## Computed ionisation energy, electron affinity and band gap across films with (010) faces that contain chlorine

The table lists the ionisation energy, electron affinity and band gap of 9 films with (010) faces that contain chlorine, calculated with HSE06@PBE in GPAW 26.7.0. Before these calculations, all structures had been relaxed with PBEsol.

```
crystal         crystal structure                               film  ionisation energy (eV)  electron affinity (eV)  band gap (eV)
RbK5Cl6(010)                 C2/m                              6.7 Å                   6.705                   1.346          5.359
SrCl2(010)                   Pnnm                             13.3 Å                   8.559                   2.137          6.422
Si3GeCl(010)                    –  13 Å, H-capped, Cl at the surface                   6.035                   4.947          1.088
Na2CdCl4(010)                Pbam                             17.7 Å                   8.141                   2.932          5.209
PbCl2(010)                   Pnma                              4.5 Å                   7.830                   3.695          4.134
Li5BrCl4(010)                Immm                              7.7 Å                   6.937                   1.048          5.890
K4NaCl5(010)                 Immm                              6.2 Å                   7.229                   1.094          6.135
K3S2Cl3O7(010)                  –              8 Å, S at the surface                   6.976                   2.257          4.719
ZnCl2(010)                 Pna2_1                             11.7 Å                   8.655                   3.490          5.165
```

- In this table, the band gap tends to fall as the electron affinity rises.
- Against this tendency, SrCl2(010) combines a larger electron affinity than Li5BrCl4(010) (2.137 eV against 1.048 eV) with a band gap that is larger (6.422 eV against 5.890 eV).
- The band gap ranges from 1.088 eV for Si3GeCl(010) to 6.422 eV for SrCl2(010).